## Crystals that contain gold: mean nearest-neighbour distance, density and formation energy

We compute the mean nearest-neighbour distance, density and formation energy of 13 crystals that contain gold with PBEsol, using ABINIT, and collect the results in the table. Unlike the other columns, the mean atomic mass depends only on the formula.

| crystal | structure | mean nearest-neighbour distance (Å) | density (g/cm³) | mean atomic mass (u) | formation energy (eV/atom) |
|---|---|---|---|---|---|
| K3AuO | Pm-3m | 2.813 | 3.91 | 66 | -0.6822 |
| K2CuAuO4 | Amm2 | 2.054 | 4.55 | 50 | -0.9333 |
| K2AuBiI6 | Fm-3m | 3.162 | 4.96 | 125 | -0.8863 |
| Cs2CuAuO4 | Amm2 | 2.120 | 5.36 | 74 | -0.9387 |
| Rb2AlAuF6 | Fm-3m | 2.132 | 5.38 | 51 | -2.5763 |
| Rb2Au6P2IBr | P3m1 | 2.590 | 7.53 | 135 | -0.2657 |
| RbAu3PBr | P3m1 | 2.570 | 7.68 | 131 | -0.2786 |
| Au6AsPS6 | R3 | 2.272 | 8.57 | 106 | -0.0574 |
| ScAuSn | half-Heusler | 2.780 | 9.05 | 120 | -0.8350 |
| LiAu | R-3m | 2.707 | 11.03 | 102 | -0.3824 |
| LiAu | CsCl type | 2.651 | 11.80 | 102 | -0.5034 |
| Au2PdSn | P-6m2 | 2.729 | 12.67 | 155 | -0.0048 |
| AuPt | Imma | 2.824 | 20.31 | 196 | 0.0544 |

Of all entries, AuPt has the highest formation energy, at 0.0544 eV/atom, and Rb2AlAuF6 has the lowest, at -2.5763 eV/atom. Where the formation energy is higher, the mean atomic mass is usually higher too. LiAu (R-3m) and K2AuBiI6 run against this tendency: LiAu (R-3m) has the higher formation energy of the two (-0.3824 eV/atom against -0.8863 eV/atom), yet its mean atomic mass, 102 u, is lower than that of K2AuBiI6, 125 u.